Calculated mean nearest-neighbour distance and density of crystals of space group Amm2

Listed are 16 crystals of space group Amm2 with their mean nearest-neighbour distance and density, as calculated by LDA in VASP 6.6.1. The mean atomic mass is not a result of the calculations but follows from the formula.

```json
[
  {"crystal": "CuAu", "mean nearest-neighbour distance (Å)": 2.5725, "density (g/cm³)": 14.7, "mean atomic mass (u)": 130},
  {"crystal": "ZrHfCo4SiGe3", "mean nearest-neighbour distance (Å)": 2.3504, "density (g/cm³)": 9.2, "mean atomic mass (u)": 75},
  {"crystal": "NbTlPb2O6", "mean nearest-neighbour distance (Å)": 2.0176, "density (g/cm³)": 9.1, "mean atomic mass (u)": 81},
  {"crystal": "CdCu", "mean nearest-neighbour distance (Å)": 2.6335, "density (g/cm³)": 9.1, "mean atomic mass (u)": 88},
  {"crystal": "NbGaPb2O6", "mean nearest-neighbour distance (Å)": 2.0316, "density (g/cm³)": 9.1, "mean atomic mass (u)": 67},
  {"crystal": "NbAlPb2O6", "mean nearest-neighbour distance (Å)": 2.0328, "density (g/cm³)": 8.8, "mean atomic mass (u)": 63},
  {"crystal": "ZrHfCo4Si2Ge2", "mean nearest-neighbour distance (Å)": 2.3377, "density (g/cm³)": 8.8, "mean atomic mass (u)": 71},
  {"crystal": "NbInPb2O6", "mean nearest-neighbour distance (Å)": 2.0222, "density (g/cm³)": 8.6, "mean atomic mass (u)": 72},
  {"crystal": "SrHf2SnO6", "mean nearest-neighbour distance (Å)": 2.0835, "density (g/cm³)": 8.1, "mean atomic mass (u)": 66},
  {"crystal": "Ba2Sr2RuMoO8", "mean nearest-neighbour distance (Å)": 2.1362, "density (g/cm³)": 6.6, "mean atomic mass (u)": 55},
  {"crystal": "Sr2TiPbO6", "mean nearest-neighbour distance (Å)": 2.0509, "density (g/cm³)": 6.4, "mean atomic mass (u)": 53},
  {"crystal": "Zn5Cd3O8", "mean nearest-neighbour distance (Å)": 1.9988, "density (g/cm³)": 6.4, "mean atomic mass (u)": 50},
  {"crystal": "Ga4Sb3N", "mean nearest-neighbour distance (Å)": 2.2823, "density (g/cm³)": 6.0, "mean atomic mass (u)": 82},
  {"crystal": "CaSnO3", "mean nearest-neighbour distance (Å)": 2.0572, "density (g/cm³)": 5.3, "mean atomic mass (u)": 41},
  {"crystal": "Sr2LaNbO6", "mean nearest-neighbour distance (Å)": 2.0715, "density (g/cm³)": 5.0, "mean atomic mass (u)": 50},
  {"crystal": "GaB3P2N2", "mean nearest-neighbour distance (Å)": 1.7579, "density (g/cm³)": 3.9, "mean atomic mass (u)": 24}
]
```

On the whole, the density is higher where the mean atomic mass is higher, although the tendency is not strict. One departure from this is found for Ga4Sb3N compared with NbAlPb2O6. The mean atomic mass is higher for Ga4Sb3N (82 u against 63 u), but the density is lower (6.0 g/cm³ against 8.8 g/cm³). Since density equals mean atomic mass over volume per atom, the larger volume per atom of Ga4Sb3N (22.936 Å³, compared with 11.876 Å³ for NbAlPb2O6) makes it the less dense crystal, even though its atoms are heavier. Values of the density range from 3.9 g/cm³ for GaB3P2N2 to 14.7 g/cm³ for CuAu. With one element moved down its group and the rest kept, the density varies without a consistent direction (NbAlPb2O6 8.8 g/cm³, NbGaPb2O6 9.1 g/cm³, NbInPb2O6 8.6 g/cm³, NbTlPb2O6 9.1 g/cm³).